**Calculated electron affinity, minimum direct gap and ionisation energy of films that contain aluminium**

The table below holds the electron affinity, minimum direct gap and ionisation energy of 13 films that contain aluminium, obtained from HSE06 calculations performed in VASP 6.6.1. The crystal structures were relaxed beforehand with PBEsol.

\begin{tabular}{lrrrrr}
\hline
crystal & crystal structure & film & electron affinity (eV) & minimum direct gap (eV) & ionisation energy (eV) \\
\hline
LiAlO2(001) & P4\_12\_12 & 7.8 Å & 2.07 & 5.4 & 7.478 \\
AlGaCu2O4(11-20) & P-3m1 & 7.3 Å & 3.17 & 2.4 & 5.548 \\
Al2BiAs(11-20) & R3m & 4.2 Å & 3.32 & 2.3 & 5.453 \\
GaAlAs2(11-20) & P3m1 & 4.0 Å & 3.46 & 2.6 & 6.085 \\
Al3In2P5(11-20) & R3m & 4.0 Å & 3.46 & 2.9 & 6.217 \\
Al4AsP3(11-20) & R3m & 3.9 Å & 3.51 & 3.0 & 6.424 \\
Al3GaSb4(11-20) & R3m & 8.7 Å & 3.94 & 1.7 & 5.191 \\
AlInO3(010) & Cc & 6.1 Å & 3.95 & 3.6 & 7.543 \\
Al2AsP(11-20) & R3m & 17.8 Å & 4.28 & 2.1 & 5.929 \\
Al3SbAs2(100) & Imm2 & 10.3 Å & 4.35 & 1.5 & 5.621 \\
Al4SbAs2P(010) & Cm & 10.2 Å & 4.39 & 1.5 & 5.670 \\
Al5InAs6(010) & Cm & 6.1 Å & 4.88 & 1.0 & 5.735 \\
Al6As5P(010) & Cm & 6.0 Å & 4.94 & 1.0 & 5.886 \\
\hline
\end{tabular}

A larger minimum direct gap mostly goes with a smaller electron affinity. AlInO3(010) departs from this trend: its minimum direct gap of 3.6 eV exceeds the 2.3 eV of Al2BiAs(11-20), yet its electron affinity of 3.95 eV is larger than the 3.32 eV of Al2BiAs(11-20).